Table of calculated density and mean nearest-neighbour distance for crystals with the cubic Laves structure that contain iridium

The following table contains 7 crystals with the cubic Laves structure that contain iridium. For each, the density and mean nearest-neighbour distance were computed with PBEsol in the unnamed plane-wave code.

| crystal | density (g/cm³) | mean nearest-neighbour distance (Å) |
|---|---|---|
| Ir2W | 20.70 | 2.67 |
| ThIr2 | 18.53 | 2.85 |
| LaIr2 | 15.60 | 2.86 |
| YIr2 | 14.94 | 2.80 |
| ScIr2 | 14.52 | 2.74 |
| SrIr2 | 14.07 | 2.86 |
| CaIr2 | 13.45 | 2.80 |

In this table, the density shows no clear dependence on the mean nearest-neighbour distance. The mean nearest-neighbour distance increases monotonically in the series ScIr2 2.74 Å, YIr2 2.80 Å, LaIr2 2.86 Å, where only one element varies, down a group of the periodic table.